**Crystals of space group P6_3/mcm that contain silicon compared by lattice parameter c and maximum atomic spin moment**

Using VASP with PBE, we obtained the lattice parameter c and maximum atomic spin moment of 10 crystals of space group P6_3/mcm that contain silicon, listed in the table below. The mean atomic mass is not a result of the calculations. It follows directly from the formula.

| crystal | c (Å) | mean atomic mass (u) | max. spin moment of an atom (μB) |
|---|---|---|---|
| Sc3V2Si3 | 5.181 | 40 | 0.00 |
| Zr3Mn2SiSn3 | 5.707 | 85 | 3.44 |
| Ti3Co2Si3 | 4.901 | 43 | 0.00 |
| Fe5Si3 | 4.677 | 45 | 1.81 |
| Ti3Fe2Si3 | 4.842 | 42 | 1.46 |
| Mn5Si3 | 4.783 | 45 | 2.77 |
| V5Si3B | 4.842 | 39 | 0.00 |
| V5Si3 | 4.838 | 42 | 0.28 |
| Cr5Si3B | 4.707 | 39 | 0.75 |
| Ti3V2Si3 | 4.946 | 41 | 0.00 |

The mean maximum atomic spin moment is 0.07 μB for the 4 crystals that contain vanadium and 1.71 μB for the remaining ones. Crystals with a larger maximum atomic spin moment mostly have a higher mean atomic mass as well. An exception appears between Cr5Si3B (maximum atomic spin moment 0.75 μB, mean atomic mass 39 u) and Ti3Co2Si3 (maximum atomic spin moment 0.00 μB, mean atomic mass 43 u). The maximum atomic spin moment is larger for Cr5Si3B, but its mean atomic mass is lower.